### Table of elastic constant C33 and Young's modulus for crystals of space group R-3m

The elastic constant C33 and Young's modulus below were calculated for 9 crystals of space group R-3m with PET-MAD-S 1.6, using UPET.

| crystal | C33 (GPa) | Young's modulus (GPa) |
|---|---|---|
| AlGa4N5 | 571 | 392.5 |
| Ta4V3C7 | 373 | 387.7 |
| Nb3Mo2N5 | 308 | 121.2 |
| Sc4C3 | 194 | 143.9 |
| YHf2 | 135 | 104.8 |
| MgCdSe2 | 114 | 91.3 |
| Ca4Li2ZnCd | 53 | 39.9 |
| LiYF4 | 51 | 71.4 |
| Tl2BrCl | 22 | 15.1 |

- The highest Young's modulus belongs to AlGa4N5 at 392.5 GPa, the lowest Young's modulus to Tl2BrCl at 15.1 GPa.
- In most cases, a crystal with a higher Young's modulus also has a higher elastic constant C33.
- Compare Sc4C3 and Nb3Mo2N5: the Young's modulus of Sc4C3 is higher (143.9 GPa against 121.2 GPa), but its elastic constant C33 is lower (194 GPa against 308 GPa).